# Computed values of longitudinal speed of sound, Young's modulus and transverse speed of sound for crystals of space group Pmmm

The longitudinal speed of sound, Young's modulus and transverse speed of sound of 6 crystals of space group Pmmm were obtained from PET-OMat-S calculations run in UPET 0.3.1, and the results are tabulated here. Unlike the other columns, the mean atomic mass followed directly from the chemical formula.

```
crystal        longitudinal speed of sound (km/s)  Young's modulus (GPa)  mean atomic mass (u)  transverse speed of sound (km/s)
AlFePtRh                                      5.0                 190.19                  95.2                              2.52
Ta2SiGe                                       4.7                 190.61                 115.7                              2.50
MnCoNi2Pd2Pt2                                 4.6                 205.26                 104.3                              2.50
Co2NiPt                                       4.9                 241.47                  92.9                              2.74
YSc2AlN4                                      8.8                 313.70                  32.7                              5.24
TaCoRhIr                                      5.5                 402.04                 133.8                              3.19
```

The Young's modulus tended to follow the transverse speed of sound. Crystals whose transverse speed of sound was higher generally showed a higher Young's modulus. One counterexample was AlFePtRh, whose transverse speed of sound of 2.52 km/s was higher than that of MnCoNi2Pd2Pt2, at 2.50 km/s. Its Young's modulus, 190.19 GPa, was nevertheless lower than the 205.26 GPa found for MnCoNi2Pd2Pt2.

The 3 crystals that contain platinum had a mean Young's modulus of 212.31 GPa, the others one of 302.12 GPa. The calculated Young's modulus was highest for TaCoRhIr (402.04 GPa) and lowest for AlFePtRh (190.19 GPa).